### Computed band gaps across a set of crystals that contain oxygen

This table reports the band gaps of 10 crystals that contain oxygen, calculated with PBEsol using SIESTA 5.4.2. As for the mean atomic mass, it is fixed by the formula and does not depend on the calculations. Some of these crystals exist only on paper, and calculations of this kind cannot show whether all of them can be made.

| crystal | structure | mean atomic mass (u) | band gap (eV) |
|---|---|---|---|
| Li2CoNiO4 | C2/m | 24.44 | 0.0 |
| AlAuO2 | R3m | 63.99 | 0.0 |
| WSi2SnO8 | I-4m2 | 40.56 | 0.0 |
| AlFeO3 | R3c | 26.16 | 0.3 |
| NaCrO2 | R-3m | 26.75 | 1.3 |
| NaAgO | I4/mmm | 48.95 | 1.3 |
| SrCu2O2 | I4_1/amd | 49.34 | 1.7 |
| BaSrTi2O6 | Cm | 41.67 | 1.9 |
| HfTiO4 | C2/m | 48.39 | 2.7 |
| YScO3 | P6_3/mmc | 36.37 | 3.2 |

Within this set, the mean atomic mass does not follow the band gap in any obvious way.